Minimum optical phonon frequency and minimum direct gap for a set of crystals that contain gallium

Below are minimum optical phonon frequency and minimum direct gap for 7 crystals that contain gallium, as obtained from calculations with PBEsol in VASP.

| crystal | structure | min. optical phonon at Γ (cm⁻¹) | minimum direct gap (eV) |
|---|---|---|---|
| Sc2GaInN4 | Pmm2 | -37.8 | 1.69 |
| GaIn2Cu3O6 | P-3m1 | 34.9 | 0.83 |
| NbGaF8 | Cmmm | 35.9 | 3.50 |
| GaIn4P5 | Imm2 | 56.1 | 0.68 |
| Al2Ga3As2P3 | Imm2 | 61.2 | 1.36 |
| Ga4As3P | P-4m2 | 67.9 | 0.73 |
| Al2GaBAs4 | Pmm2 | 68.8 | 0.66 |

The minimum direct gap ranges from 0.66 eV for Al2GaBAs4 to 3.50 eV for NbGaF8. Crystals with a larger minimum direct gap tend to have a lower minimum optical phonon frequency. NbGaF8 and Sc2GaInN4 do not follow this tendency. NbGaF8 has the larger minimum direct gap (3.50 eV against 1.69 eV), but its minimum optical phonon frequency is higher (35.9 cm⁻¹ against -37.8 cm⁻¹). In the phonon table, negative frequencies stand for imaginary ones. An imaginary frequency means that the structure is not stable in this form.